Shown below are 6 crystals of the Cu3Au type that contain tellurium with their density and volume per atom. All values were calculated with r2SCAN using VASP.

<table>
<tr><th>crystal</th><th>density (g/cm³)</th><th>volume per atom (Å³)</th></tr>
<tr><td>TeSe3</td><td>6.809</td><td>22.2</td></tr>
<tr><td>BiTe3</td><td>8.319</td><td>29.5</td></tr>
<tr><td>HfTe3</td><td>8.856</td><td>26.3</td></tr>
<tr><td>Si3Te</td><td>4.612</td><td>19.1</td></tr>
<tr><td>Te3Se</td><td>7.325</td><td>26.2</td></tr>
<tr><td>Te3S</td><td>6.861</td><td>25.1</td></tr>
</table>

The volume per atom generally follows the density. A higher density usually comes with a larger volume per atom, though not in every case. The trend does not hold everywhere. Compared with BiTe3, HfTe3 has a higher density (8.856 g/cm³ against 8.319 g/cm³), but its volume per atom is smaller (26.3 Å³ against 29.5 Å³). In g/cm³, density equals 1.6605 times the mean atomic mass in u divided by the volume per atom in Å³. Among these crystals, the volume per atom is largest for BiTe3 and smallest for Si3Te, at 29.5 Å³ and 19.1 Å³ respectively.